### Computed values of maximum gap near the Fermi level and distance to the site's neighbours: point defects in crystals that contain rubidium

Calculations with PBE in VASP 6.6.1 gave the maximum gap near the Fermi level and distance to the site's neighbours shown here for 10 point defects in crystals that contain rubidium.

```
crystal     crystal structure                                           defect  max. gap near the Fermi level (eV)  mean distance to neighbours (Å)
RbNa2BO3                 Pmmn                       Ge-doped, cell of 28 atoms                                1.71                           1.7875
CsRbCl2O6                 R3m                       Te-doped, cell of 30 atoms                                4.01                           1.8573
RbLuO2                   R-3m                                         14.3% Hf                                3.47                           2.1530
RbAlF4                 P4/mbm                       Cd-doped, cell of 24 atoms                                5.69                           2.1790
RbNaH2                 P4/mmm                       Cs-doped, cell of 32 atoms                                1.92                           2.8985
RbLaO2                   R-3m                        P-doped, cell of 28 atoms                                2.11                           2.9728
RbLuSe2                  R-3m                       Sb-doped, cell of 28 atoms                                1.45                           3.0522
Rb2Mg2BiSb               P4mm                       Na-doped, cell of 24 atoms                                0.56                           3.1131
RbCl                     R-3m  6.25% Ba, +1% biaxial strain in the (111) plane                                4.54                           3.2798
RbBr                     Immm    25% Sr, +3% biaxial strain in the (110) plane                                3.71                           3.3927
```

The distance to the site's neighbours is largest for RbBr with 25% Sr (3.3927 Å) and smallest for Ge-doped RbNa2BO3 (1.7875 Å). Sorting the entries by maximum gap near the Fermi level does not bring the distance to the site's neighbours into any clear order. The 4 crystals that contain oxygen have a mean distance to the site's neighbours of 2.1926 Å, the remaining ones a mean of 2.9859 Å.